## Calculated mean nearest-neighbour distance, density of states near the Fermi level, density and formation energy for crystals that contain niobium

We ran r2SCAN+SOC calculations in the unnamed code on 10 crystals that contain niobium, and what you see in the table are the resulting mean nearest-neighbour distance, density of states near the Fermi level, density and formation energy.

\begin{tabular}{lrrrr}
\hline
crystal & mean nearest-neighbour distance (Å) & DOS within 0.2 eV of the Fermi level (states/eV per atom) & density (g/cm³) & formation energy (eV/atom) \\
\hline
Ta2Nb4C3 (P-3m1) & 2.1924 & 0.234 & 10.136 & -0.662 \\
TiNb2Si6 (C222) & 2.5640 & 0.242 & 5.164 & -0.542 \\
ZrNb3N4 (Pmm2) & 2.2099 & 0.363 & 8.059 & -1.435 \\
ZrNb3N4 (I4/mmm) & 2.2195 & 0.455 & 8.005 & -1.312 \\
Ta3NbSi2 (Fmm2) & 2.5988 & 0.461 & 11.915 & -0.627 \\
NbAl2Ru (I-4m2) & 2.7644 & 0.479 & 6.795 & -0.413 \\
Zr2Nb4C3 (P-3m1) & 2.2242 & 0.766 & 7.260 & -0.622 \\
TiNb2Ru3 (P4/mmm) & 2.6933 & 0.919 & 9.715 & -0.441 \\
Nb2W (I4/mmm) & 2.7901 & 0.942 & 11.889 & -0.017 \\
Nb3Mo (Fm-3m) & 2.8204 & 1.073 & 9.006 & -0.058 \\
\hline
\end{tabular}

So mean nearest-neighbour distance and density of states near the Fermi level tend to rise together, and a larger mean nearest-neighbour distance generally means a higher density of states near the Fermi level. Not every crystal fits, though. TiNb2Si6 has a mean nearest-neighbour distance of 2.5640 Å against 2.2195 Å for ZrNb3N4 (I4/mmm), but its density of states near the Fermi level, at 0.242 states/eV per atom, is lower than the 0.455 states/eV per atom of ZrNb3N4 (I4/mmm). Among these crystals, Nb3Mo has the highest density of states near the Fermi level, 1.073 states/eV per atom, while Ta2Nb4C3 has the lowest, 0.234 states/eV per atom.